**Table of gap between filled and empty levels and substitution energy for point defects in crystals that contain potassium**

The following table holds results for 13 point defects in crystals that contain potassium, namely their gap between filled and empty levels and substitution energy. These were computed with PBEsol in Quantum ESPRESSO 7.5.

```
crystal     crystal structure                                                                defect  gap between filled and empty levels (eV)  substitution energy (eV)
K4ZnAsP                   R3m                                            Cs-doped, cell of 28 atoms                                       0.8                       0.1
K2NaAlF6                Fm-3m                                            Hg-doped, cell of 40 atoms                                       0.0                      11.1
KSb                    P2_1/c                                            Rb-doped, cell of 32 atoms                                       0.7                       0.0
RbK2Cl3                I4/mmm                                             S-doped, cell of 30 atoms                                       0.0                       3.6
K2SnAs2S6                 P-3                                            Mg-doped, cell of 33 atoms                                       0.0                      -0.9
KTaO3        cubic perovskite                                            Nb-doped, cell of 40 atoms                                       2.0                       0.7
KBrO3                     R3m                                            Rb-doped, cell of 35 atoms                                       3.6                       0.0
KZn2BBr2O3                R32                                            Sb-doped, cell of 63 atoms                                       0.0                       3.4
KI                       Immm  Te-doped, −2.25% biaxial strain in the (110) plane, cell of 32 atoms                                       0.2                       2.9
K2V2MnO7              P-42_1m                                            Zr-doped, cell of 24 atoms                                       0.1                      -0.6
KH                  rock salt                                            Rb-doped, cell of 32 atoms                                       3.2                       0.1
KAlTe2                 I4/mcm     Si-doped, −2% biaxial strain in the (001) plane, cell of 32 atoms                                       0.0                       1.8
KMgF3        cubic perovskite                                            Zn-doped, cell of 35 atoms                                       6.4                       3.7
```

There is no clear connection here between the gap between filled and empty levels and the substitution energy.

The defects are neutral, and their energies are for atoms exchanged with the pure elements.